With PBEsol in FLEUR, the band gap and effective hole mass were calculated for 7 crystals that contain sulfur. The results are listed in the table.

| crystal | structure | band gap (eV) | hole mass (mₑ) |
|---|---|---|---|
| AlInS3 | R3c | 1.6 | 0.7 |
| AlGaIn2S6 | R3 | 0.9 | 0.6 |
| Be3CdSe3S | R3m | 2.5 | 0.5 |
| LiCuS | half-Heusler | 0.9 | 0.4 |
| Zn2AlInP2S2 | R3m | 0.9 | 0.3 |
| GeSnS2 | Pm | 0.4 | 0.2 |
| ZnHgS2 | P3m1 | 0.4 | 0.2 |

Of these crystals, 3 contain indium. Their mean effective hole mass is 0.5 mₑ. For the others, it is 0.3 mₑ. On the whole, the band gap is larger in crystals whose effective hole mass is larger. The trend is not without exceptions. Against this tendency, the band gap of AlInS3 (1.6 eV) is smaller than that of Be3CdSe3S (2.5 eV), although AlInS3 has a larger effective hole mass (0.7 mₑ against 0.5 mₑ).